## Crystals that contain zirconium compared by densities of states near the Fermi level

Using VASP 6.6.1 with SCAN, we obtained the densities of states near the Fermi level of 15 crystals that contain zirconium, listed in the table below. All crystals entered the calculations in structures previously relaxed with PBE. No calculation was needed for the mean atomic mass, which follows from the formula.

| crystal | structure | mean atomic mass (u) | DOS within 0.2 eV of the Fermi level (states/eV per atom) |
|---|---|---|---|
| ZrHfN2 | Pmmn | 74.43 | 0.264 |
| ZrWN2 | P-3m1 | 75.77 | 0.264 |
| ZrSi3Ge2C2 | P3m1 | 43.10 | 0.268 |
| ZrSi2Ge3 | I-4m2 | 60.88 | 0.272 |
| ZrTiSi2 | P2_1/m | 48.82 | 0.281 |
| Zr4HfN5 | I4/m | 61.34 | 0.336 |
| ZrTiN2 | P-3m1 | 41.78 | 0.382 |
| ZrNbPb2O6 | P4/mmm | 69.45 | 0.387 |
| ZrHfTi2N4 | Pmmm | 52.68 | 0.402 |
| ZrTa3Si4 | Pmm2 | 93.30 | 0.420 |
| ZrVC2 | R-3m | 41.55 | 0.435 |
| ZrMo3N4 | P2/m | 54.39 | 0.447 |
| ZrZnP | P-62m | 62.53 | 0.534 |
| Zr2NbO6 | P-3m1 | 41.26 | 0.675 |
| LiZr2InNi | Cmmm | 72.58 | 0.775 |

Sorting the crystals by density of states near the Fermi level gives no recognizable pattern in the mean atomic mass. With densities of states near the Fermi level of 0.382 states/eV per atom and 0.387 states/eV per atom, ZrTiN2 and ZrNbPb2O6 are close in density of states near the Fermi level. Their mean atomic masses differ clearly, at 41.78 u and 69.45 u.